Calculations with PBEsol in VASP provided the cohesive energies of 11 crystals that contain boron, which are presented in the following table. Structural relaxation was carried out beforehand with a different method, HSE06. The mean atomic mass requires no calculation of the kind reported here, since it is fixed by the chemical formula.

| crystal | structure | mean atomic mass (u) | cohesive energy (eV/atom) |
|---|---|---|---|
| LiAgB2O4 | I-4 | 25 | 5.823 |
| B4AsP3 | Cm | 26 | 5.541 |
| BP | wurtzite | 21 | 5.717 |
| AgBS2 | I-42d | 46 | 4.402 |
| LiAgB2Se4 | I-4 | 57 | 4.080 |
| AlB2SbP2 | P3m1 | 39 | 4.669 |
| BAs | wurtzite | 43 | 5.066 |
| LiBS2 | I-42d | 20 | 4.618 |
| AlB2SbAs2 | P3m1 | 53 | 4.375 |
| B2AsP | Cm | 32 | 5.376 |
| LiAgB2S4 | I-4 | 33 | 4.514 |

Of all entries, LiAgB2O4 has the highest cohesive energy and LiAgB2Se4 the lowest cohesive energy, at 5.823 eV/atom and 4.080 eV/atom respectively. An inverse relation between cohesive energy and mean atomic mass is apparent. Crystals whose cohesive energy is higher generally have a lower mean atomic mass, though not in every case. An exception is B4AsP3. Its cohesive energy (5.541 eV/atom) is higher than that of LiBS2 (4.618 eV/atom), yet its mean atomic mass, 26 u, is higher than the 20 u of LiBS2. Of the crystals in the table, 4 contain phosphorus. Their cohesive energy averages 5.326 eV/atom, against 4.697 eV/atom for the others.